What follows is a table of 12 films that contain selenium together with their minimum direct gap and ionisation energy, each value calculated with PBE0@PBE in GPAW 26.7.0. The structures used here were relaxed beforehand with PBEsol, a separate method from the one used for the properties.

```
crystal            crystal structure    film  minimum direct gap (eV)  ionisation energy (eV)
BaSeO3(010)                   P2_1/m   8.5 Å                      5.8                   7.361
MgZnSeS(11-20)                  P3m1   7.9 Å                      4.4                   7.253
Zn3SeS2(100)                    Imm2   3.9 Å                      4.6                   7.165
MgZn2SeS2(11-20)                P3m1   5.9 Å                      4.3                   7.068
MgCdSe2(110)                   I-42d  10.6 Å                      3.5                   6.974
CdSe(11-20)                 wurtzite   4.3 Å                      3.7                   6.859
ZnCdSe2(010)                      Cm   8.3 Å                      3.3                   6.787
Pb4TeSe2S(100)                  C2/m  14.2 Å                      2.1                   5.906
Na2CdSnSe4(010)                 C2/m   6.0 Å                      2.3                   5.534
TlBiTeSe(11-20)                  R3m   8.7 Å                      2.2                   5.191
Ge2SnTe2Se(11-20)               P3m1   6.3 Å                      1.6                   5.114
Pb3TeSe2(110)                 I4/mmm   6.2 Å                      2.1                   4.898
```

For most pairs of crystals in the table, the one whose minimum direct gap is larger also has the higher ionisation energy. One exception is TlBiTeSe(11-20) compared with Pb4TeSe2S(100). Although the minimum direct gap of TlBiTeSe(11-20) is larger, at 2.2 eV against 2.1 eV, its ionisation energy of 5.191 eV is lower than the 5.906 eV of Pb4TeSe2S(100). The 4 crystals that contain tellurium have a mean ionisation energy of 5.277 eV, while the remaining crystals average 6.875 eV. Looking at the ionisation energy column, BaSeO3(010) stands at the top with 7.361 eV, whereas Pb3TeSe2(110), at 4.898 eV, has the lowest ionisation energy of the table.